### Crystals of space group Immm and their density and formation energy

We worked through 6 crystals of space group Immm in CP2K, computing the density and formation energy of each with PBE, and the results went into the table below.

```
crystal	density (g/cm³)	formation energy (eV/atom)
HfNb3O8	6.602	-2.70
Hf2Ti3N5	9.054	-1.84
Hf2NbWO8	8.688	-2.77
HfGe3O8	6.803	-1.96
HfTa2C3	13.963	-0.87
ZrHf2Nb2N5	10.219	-1.50
```

There was a rough trend: a higher formation energy tended to come with a higher density. An exception we marked was HfNb3O8. Its formation energy of -2.70 eV/atom was higher than the -2.77 eV/atom of Hf2NbWO8, but its density of 6.602 g/cm³ came out lower than the 8.688 g/cm³ of Hf2NbWO8.